## A table of volume per atom, static permittivity, band gap and refractive index for crystals with the rock-salt structure

Here we look at 9 crystals with the rock-salt structure. For each one, the volume per atom, static permittivity, band gap and refractive index were calculated with r2SCAN+D4, using the unnamed plane-wave code.

```
crystal  volume per atom (Å³)  static relative permittivity  band gap (eV)  long-wavelength refractive index
CsCl                   42.486                          5.28            5.5                               1.5
RbCl                   35.773                          4.73            5.6                               1.5
KCl                    30.796                          4.64            5.9                               1.5
AgCl                   20.957                         10.32            1.5                               2.1
MgSe                   20.244                         16.29            2.5                               2.4
SrO                    17.059                         16.72            3.8                               1.9
CaO                    13.686                         13.83            4.2                               1.9
NaF                    12.057                          4.63            7.3                               1.3
LiF                     7.883                          8.37           10.4                               1.4
```

The highest refractive index in this table is that of MgSe, 2.4, while the lowest is that of NaF, 1.3. There is a tendency here: the higher the refractive index, the smaller the band gap. It does not hold for every pair. Not every pair follows this. The band gap of MgSe (2.5 eV) is larger than that of AgCl (1.5 eV), even though MgSe has a higher refractive index, 2.4 against 2.1.